**Calculated lattice parameter a and density for crystals of space group P-62m that contain germanium**

We calculated lattice parameter a and density for 11 crystals of space group P-62m that contain germanium with MACE-MPA-0 in MACE, and the results are collected in the table below. Mean atomic mass is listed for reference only. It comes from the formula, not from the calculations.

| crystal | a (Å) | mean atomic mass (u) | density (g/cm³) |
|---|---|---|---|
| Ni6Ge2P | 6.13 | 59 | 8.26 |
| TiNiGe | 6.18 | 60 | 7.10 |
| Ni6SiGe2 | 6.57 | 58 | 8.34 |
| TiPdGe | 6.63 | 76 | 7.96 |
| Ni2Ge | 6.65 | 63 | 8.82 |
| Pt2Ge | 6.68 | 154 | 16.29 |
| Pd2Ge | 6.73 | 95 | 10.21 |
| SiGe5 | 6.94 | 65 | 4.71 |
| TiWGe | 7.00 | 101 | 10.66 |
| ZrTiGe | 7.07 | 71 | 6.51 |
| TmAgGe | 7.10 | 116 | 9.53 |

Sorting by mean atomic mass mostly sorts by lattice parameter a as well: crystals with a higher mean atomic mass generally show a larger lattice parameter a. The trend breaks for Pt2Ge and ZrTiGe. With 154 u against 71 u, the mean atomic mass of Pt2Ge is higher, while its lattice parameter a of 6.68 Å is smaller than the 7.07 Å of ZrTiGe. For lattice parameter a, the range runs from 6.13 Å for Ni6Ge2P up to 7.10 Å for TmAgGe. Taking the 4 crystals that contain nickel as one group, their mean lattice parameter a is 6.38 Å, while the rest of the table averages 6.88 Å. Going down the group in the series Ni2Ge 6.65 Å, Pd2Ge 6.73 Å, Pt2Ge 6.68 Å, the lattice parameter a does not move in one direction all the way.